# Density of states near the Fermi level, mean nearest-neighbour distance and surface energy of films with (110) faces that contain tantalum

The following table contains calculated values of the density of states near the Fermi level, mean nearest-neighbour distance and surface energy for 19 films with (110) faces that contain tantalum. The calculations were carried out in VASP with PBE.

```
crystal	crystal structure	film	DOS within 0.2 eV of the Fermi level (states/eV per atom)	mean nearest-neighbour distance (Å)	surface energy (J/m²)
Ta2VC3(110)	I4/mmm	6.6 Å	0.54	2.1049	1.5
TiTaC2(110)	P4/mmm	6.6 Å	0.29	2.1496	1.5
HfTaNbC3(110)	I4mm	4.5 Å	0.39	2.1841	1.7
TaC(110)	rock salt	4.8 Å	0.67	2.1863	3.4
Ta2NbSiC2(110)	I4mm	6.6 Å	0.51	2.1937	1.8
ZrTaC2(110)	P4/mmm	4.6 Å	0.31	2.2052	1.6
TaB(110)	rock salt	11.4 Å	0.54	2.2579	4.1
TaIrSi2(110)	Pmn2_1	10.0 Å	0.47	2.4483	1.0
Ta3Co2Mo(110)	Fmm2	8.6 Å	1.09	2.5057	2.8
TaNi2(110)	I4/mmm	6.7 Å	0.68	2.5210	2.1
TaCo2Ag(110)	Heusler	6.4 Å	0.89	2.5351	2.0
TiTa(110)	CsCl type	4.6 Å	1.56	2.6110	1.9
TaAlRu2(110)	P4/mmm	6.6 Å	0.76	2.6127	2.4
TaW(110)	CsCl type	4.6 Å	1.32	2.6712	2.9
TaNbTc2(110)	Heusler	9.0 Å	0.82	2.6757	2.8
TaNbW3(110)	I4mm	6.8 Å	1.07	2.7214	3.0
Ta2W(110)	P4/mmm	6.9 Å	1.17	2.7671	2.7
Ta(110)	bcc	9.4 Å	1.32	2.7835	2.3
TaNb3(110)	Fm-3m	7.0 Å	1.39	2.8113	2.2
```

The largest mean nearest-neighbour distance in the table is found for TaNb3(110) (2.8113 Å), the smallest for Ta2VC3(110) (2.1049 Å). For most entries, a larger mean nearest-neighbour distance is accompanied by a higher density of states near the Fermi level. ZrTaC2(110) and Ta2VC3(110) run against this tendency. Although ZrTaC2(110) has the larger mean nearest-neighbour distance (2.2052 Å, compared with 2.1049 Å for Ta2VC3(110)), its density of states near the Fermi level of 0.31 states/eV per atom is lower than the 0.54 states/eV per atom of Ta2VC3(110). TaIrSi2(110) and TaC(110) constitute a further counterexample. The larger mean nearest-neighbour distance is obtained for TaIrSi2(110), at 2.4483 Å compared with 2.1863 Å for TaC(110). Nevertheless, the density of states near the Fermi level of TaIrSi2(110) (0.47 states/eV per atom) is lower than the 0.67 states/eV per atom calculated for TaC(110). For TiTa(110) and TaAlRu2(110), the mean nearest-neighbour distance is almost equal (2.6110 Å and 2.6127 Å), while the density of states near the Fermi level is clearly not (1.56 states/eV per atom and 0.76 states/eV per atom).